Listed below are the volume per atom and formation energy of 7 crystals that contain sulfur, as calculated with r2SCAN+D3(BJ) using VASP 6.6.1.

| crystal | structure | volume per atom (Å³) | formation energy (eV/atom) |
|---|---|---|---|
| WSnSe2S2 | P3m1 | 21.4 | -0.37 |
| TaPtTe2S2 | P2/m | 24.1 | -0.53 |
| W2Se3S | P-6m2 | 19.9 | -0.70 |
| TaS2 | Pa-3 | 18.3 | -0.84 |
| Mo4Se5S3 | Cm | 19.6 | -0.86 |
| Ti2CS2 | I4/mmm | 17.5 | -0.95 |
| NbMo3Se3S5 | P3m1 | 19.2 | -0.97 |

- The volume per atom is largest for TaPtTe2S2 (24.1 Å³) and smallest for Ti2CS2 (17.5 Å³).
- The volumes per atom and formation energies in the table are broadly correlated: crystals with a larger volume per atom mostly show a higher formation energy.
- One deviation from the trend is found when TaPtTe2S2 is compared with WSnSe2S2: with a larger volume per atom (24.1 Å³ against 21.4 Å³), TaPtTe2S2 nevertheless has a formation energy that is lower (-0.53 eV/atom against -0.37 eV/atom).

Whether every one of these crystals can be synthesised cannot be determined from such calculations, and some are known only as hypothetical structures.